Calculated values (rSCAN, GPAW) of the volume per atom and density of states near the Fermi level are listed for 8 crystals of the CsCl type. Unlike the other columns, the mean atomic mass is not a result of the calculations but of the formula.

| crystal | mean atomic mass (u) | volume per atom (Å³) | DOS within 0.2 eV of the Fermi level (states/eV per atom) |
|---|---|---|---|
| PbBi | 208.1 | 31.5 | 0.6 |
| AuPt | 196.0 | 16.6 | 0.8 |
| InPd | 110.6 | 17.5 | 0.3 |
| LaZn | 102.1 | 26.4 | 1.0 |
| NbMo | 94.4 | 16.6 | 0.6 |
| GaPd | 88.1 | 14.5 | 0.3 |
| AlPd | 66.7 | 14.3 | 0.3 |
| ZnO | 40.7 | 9.2 | 0.0 |

Crystals with a larger volume per atom mostly have a higher mean atomic mass as well. This does not hold for LaZn and AuPt. The volume per atom of LaZn, 26.4 Å³, exceeds the 16.6 Å³ of AuPt, but the mean atomic mass of LaZn is lower: 102.1 u against 196.0 u. PbBi has the largest volume per atom in the table, 31.5 Å³, and ZnO the smallest, 9.2 Å³. The volume per atom rises step by step along AlPd 14.3 Å³, GaPd 14.5 Å³, InPd 17.5 Å³, where one element is replaced by the next in its group.